Listed below are the mean nearest-neighbour distance and lattice thermal conductivity at 300 K of 11 crystals of space group R-3m. All values were obtained from PET-MAD-S 1.6 calculations in UPET 0.3.1.

```json
[
  {"crystal": "TlBiS2", "mean nearest-neighbour distance (Å)": 2.9389, "lattice thermal conductivity at 300 K (W/(m K))": 1},
  {"crystal": "KTlO2", "mean nearest-neighbour distance (Å)": 2.4232, "lattice thermal conductivity at 300 K (W/(m K))": 5},
  {"crystal": "NaTlO2", "mean nearest-neighbour distance (Å)": 2.3405, "lattice thermal conductivity at 300 K (W/(m K))": 6},
  {"crystal": "YOF", "mean nearest-neighbour distance (Å)": 2.3187, "lattice thermal conductivity at 300 K (W/(m K))": 7},
  {"crystal": "Y2ScInN4", "mean nearest-neighbour distance (Å)": 2.3487, "lattice thermal conductivity at 300 K (W/(m K))": 8},
  {"crystal": "ZnSiN2", "mean nearest-neighbour distance (Å)": 1.9835, "lattice thermal conductivity at 300 K (W/(m K))": 11},
  {"crystal": "Al4GaN5", "mean nearest-neighbour distance (Å)": 2.0294, "lattice thermal conductivity at 300 K (W/(m K))": 17},
  {"crystal": "MgO", "mean nearest-neighbour distance (Å)": 2.1008, "lattice thermal conductivity at 300 K (W/(m K))": 18},
  {"crystal": "Si3Ge3N8", "mean nearest-neighbour distance (Å)": 1.8315, "lattice thermal conductivity at 300 K (W/(m K))": 46},
  {"crystal": "SiGe", "mean nearest-neighbour distance (Å)": 2.3744, "lattice thermal conductivity at 300 K (W/(m K))": 60},
  {"crystal": "B6P", "mean nearest-neighbour distance (Å)": 1.7646, "lattice thermal conductivity at 300 K (W/(m K))": 137}
]
```

Crystals with a larger mean nearest-neighbour distance tend to have a lower lattice thermal conductivity at 300 K, although not without exception. An exception is SiGe: its mean nearest-neighbour distance is larger than that of ZnSiN2 (2.3744 Å against 1.9835 Å), yet its lattice thermal conductivity at 300 K is higher (60 W/(m K) against 11 W/(m K)). Among the listed crystals, the lattice thermal conductivity at 300 K is highest for B6P (137 W/(m K)) and lowest for TlBiS2 (1 W/(m K)).